Effective hole mass and band gap for crystals that contain indium

I calculated the effective hole mass and band gap of 7 crystals that contain indium with RPBE, using GPAW, and put the results in the table below. The structures were relaxed beforehand with PBEsol, not with the method used for these values. The mean atomic mass in the table is taken from the formula and is not a calculation result.

| crystal | structure | hole mass (mₑ) | mean atomic mass (u) | band gap (eV) |
|---|---|---|---|---|
| AlInAsN3 | P2_1 | 1.68 | 43.12 | 1.315 |
| AlGaIn2O6 | P-6m2 | 1.83 | 42.23 | 1.978 |
| ScGa3In2N6 | Pm | 0.59 | 47.32 | 0.648 |
| AlInO3 | R3c | 2.69 | 37.96 | 2.576 |
| Al5Ga2InAs6P2 | Pm | 0.33 | 56.29 | 1.369 |
| Ga2InAsP2 | P3m1 | 0.15 | 65.19 | 0.872 |
| InAlSb2 | P3m1 | 0.11 | 96.33 | 0.575 |

The mean atomic mass and the band gap run against each other fairly well: a higher mean atomic mass mostly means a smaller band gap, with some exceptions. I'd point to Al5Ga2InAs6P2 and AlInAsN3 as one exception. The mean atomic mass is 56.29 u for Al5Ga2InAs6P2 and 43.12 u for AlInAsN3, while the band gap is 1.369 eV for Al5Ga2InAs6P2 and 1.315 eV for AlInAsN3, so the band gap of Al5Ga2InAs6P2 is larger despite its higher mean atomic mass. The band gap ranges from 0.575 eV for InAlSb2 up to 2.576 eV for AlInO3.